Calculated c-axis product of resistivity and mean free path and c-axis Drude plasma energy for a set of crystals that contain indium

Below are r2SCAN values of c-axis product of resistivity and mean free path and c-axis Drude plasma energy for 8 crystals that contain indium, obtained with the unnamed plane-wave code. The calculations use structures previously relaxed with PBEsol. The mean atomic mass is not a calculated result but follows from the formula.

| crystal | structure | c-axis product of resistivity and mean free path (×10⁻¹⁶ Ω m²) | mean atomic mass (u) | c-axis Drude plasma energy (eV) |
|---|---|---|---|---|
| InAuPd2Sn2 | P-3m1 | 10.762 | 127.0 | 6.8 |
| Ti2InCu | I4/mmm | 12.412 | 68.5 | 4.2 |
| In3Ag | P-6m2 | 9.105 | 113.1 | 8.9 |
| In2CuRh | P4/mmm | 9.025 | 99.0 | 6.5 |
| Li3In2 | R-3m | 22.240 | 50.1 | 4.8 |
| In5Sn | R32 | 8.498 | 115.5 | 8.8 |
| ZnInSb | P4/nmm | 31.330 | 100.7 | 3.8 |
| Zn3In2 | R-3m | 11.445 | 85.2 | 7.4 |

C-axis product of resistivity and mean free path and c-axis Drude plasma energy tend to move in opposite directions across the table. An exception is Zn3In2: its c-axis product of resistivity and mean free path is larger than that of In2CuRh (11.445 ×10⁻¹⁶ Ω m² against 9.025 ×10⁻¹⁶ Ω m²), yet its c-axis Drude plasma energy is higher (7.4 eV against 6.5 eV). In3Ag and In2CuRh match closely in c-axis product of resistivity and mean free path, at 9.105 ×10⁻¹⁶ Ω m² and 9.025 ×10⁻¹⁶ Ω m², yet their c-axis Drude plasma energies are 8.9 eV and 6.5 eV.